A table of transverse speed of sound, bulk modulus, formation energy and volume per atom for crystals that contain phosphorus

Here we look at 8 crystals that contain phosphorus. For each one, MACE-MPA-0 calculations in MACE gave the transverse speed of sound, bulk modulus, formation energy and volume per atom shown in the table.

| crystal | transverse speed of sound (km/s) | bulk modulus (GPa) | formation energy (eV/atom) | volume per atom (Å³) |
|---|---|---|---|---|
| Mg2Ge2AsP3 (C2) | 2.65 | 68 | -0.31 | 23.03 |
| Al4In2As5P (Cm) | 2.70 | 71 | -0.40 | 24.81 |
| SrCd2P2 (P-3m1) | 2.40 | 57 | -0.61 | 24.35 |
| Sc2AsPO8 (I-4m2) | 4.07 | 141 | -2.73 | 11.52 |
| Al2GaP2N (P3m1) | 3.75 | 101 | -0.59 | 17.02 |
| Li2AuP (P6_3/mmc) | 2.00 | 55 | -0.57 | 15.62 |
| Si2As3PO14 (P1) | 4.24 | 123 | -1.81 | 10.90 |
| ZrHfCuP (P2_1/m) | 3.00 | 158 | -0.82 | 16.66 |

- Compare the bulk modulus and transverse speed of sound columns: a higher bulk modulus tends to go with a higher transverse speed of sound.
- One pair that goes against it is ZrHfCuP (bulk modulus 158 GPa, transverse speed of sound 3.00 km/s) and Si2As3PO14 (bulk modulus 123 GPa, transverse speed of sound 4.24 km/s). ZrHfCuP has the higher bulk modulus, yet its transverse speed of sound is lower.
- ZrHfCuP has the highest bulk modulus, 158 GPa, and Li2AuP the lowest, 55 GPa.